Calculations with GPAW at the LDA level have now been completed for 15 crystals of space group F-43m, and the table gives their density and Fermi velocity. The column of mean atomic masses follows from each formula and needs no calculation.

```
crystal   mean atomic mass (u)  density (g/cm³)  mean Fermi velocity (×10⁵ m/s)
TiTaRuW                  128.4           14.314                             4.9
TaMnAlPt                 114.5           13.589                             2.5
TiAlIrW                  112.7           13.164                             3.4
HfInFeCo                 102.0           12.082                             2.4
TaMnAlRu                  91.0           11.261                             2.4
TaMnAlNi                  80.4           10.572                             3.0
TiAlRuW                   89.9           10.553                             3.6
TiAgRhRu                  89.9           10.464                             2.3
Li2PtSb                   82.7            9.127                             8.5
ScAlCdAu                  95.3            8.975                             7.1
Li2InPt                   80.9            8.918                             9.0
Li2InAu                   81.4            8.417                            10.8
Li2AgPb                   82.2            7.846                            10.6
ScAlCdAg                  73.1            6.899                             6.4
Li2AlAg                   37.2            4.253                            10.1
```

With some exceptions, the crystals whose density is higher show a lower Fermi velocity. For TiTaRuW and TiAgRhRu, things go the other way: TiTaRuW leads in density with 14.314 g/cm³ against 10.464 g/cm³, but its Fermi velocity is higher, at 4.9 ×10⁵ m/s compared with 2.3 ×10⁵ m/s. For the rest of the table the mean Fermi velocity is 3.8 ×10⁵ m/s, whereas the 5 crystals that contain lithium average 9.8 ×10⁵ m/s. For Fermi velocity, the range runs from 2.3 ×10⁵ m/s for TiAgRhRu up to 10.8 ×10⁵ m/s for Li2InAu.